## Computed minimum direct gap, formation energy and mean nearest-neighbour distance for crystals of space group Pm

Listed here are 14 crystals of space group Pm together with their minimum direct gap, formation energy and mean nearest-neighbour distance, which were computed with PBEsol using Quantum ESPRESSO. Unlike the other columns, the mean atomic mass is derived from the formula rather than calculated.

```
crystal	mean atomic mass (u)	minimum direct gap (eV)	formation energy (eV/atom)	mean nearest-neighbour distance (Å)
SiGe	50	0.4	0.016	2.38
AlGaIn2As4	78	0.2	-0.268	2.50
SiGe5N8	36	2.5	-0.362	1.81
RbAuH2S2	58	1.1	-0.365	1.83
MgZn2CdTe4	97	1.0	-0.472	2.67
Zn3HgSe4	89	0.4	-0.525	2.46
MgZn2CdS4	49	1.8	-0.900	2.36
Y2Al3Ga3N8	36	2.5	-1.062	1.95
ScAlGa2N4	33	2.8	-1.064	1.93
Zr2SiN4	38	2.1	-1.243	1.89
Sc4AlInN6	34	0.8	-1.527	2.18
Be3CdO4	25	1.7	-2.169	1.66
ZnBe3O4	20	3.7	-2.396	1.68
Zr2HfGeO8	47	4.1	-2.925	1.91
```

The mean nearest-neighbour distance and the mean atomic mass tend to rise together: where the mean nearest-neighbour distance is larger, the mean atomic mass is mostly higher too. Sc4AlInN6 and RbAuH2S2 go against this: Sc4AlInN6 has the larger mean nearest-neighbour distance of the two (2.18 Å against 1.83 Å), yet its mean atomic mass is lower (34 u against 58 u). The comparison of ScAlGa2N4 with SiGe5N8 yields an exception too, because the mean nearest-neighbour distance of ScAlGa2N4 is larger (1.93 Å against 1.81 Å) and yet its mean atomic mass is lower, 33 u as opposed to 36 u for SiGe5N8. Of all the crystals in the table, MgZn2CdTe4 shows the largest mean nearest-neighbour distance (2.67 Å) and Be3CdO4 the smallest (1.66 Å).